## Computed band gaps across crystals of space group Cm that contain oxygen

This section collects band gaps for 6 crystals of space group Cm that contain oxygen. The values are results of r2SCAN calculations carried out with the unnamed code. The geometries were taken from an earlier relaxation with PBEsol. The mean atomic mass listed in the table is not a calculated result. It follows directly from the chemical formula.

```
crystal,band gap (eV),mean atomic mass (u)
Mg5CdO6,2.7,27.5
Li5In3O4,0.0,36.9
HfTiV2O8,0.7,38.0
ZrNb2Pb3O9,0.0,69.5
ZrHf2Pb3O9,3.5,80.9
In4Te3O3,0.3,89.0
```

No clear connection between the band gap and the mean atomic mass can be seen in these data.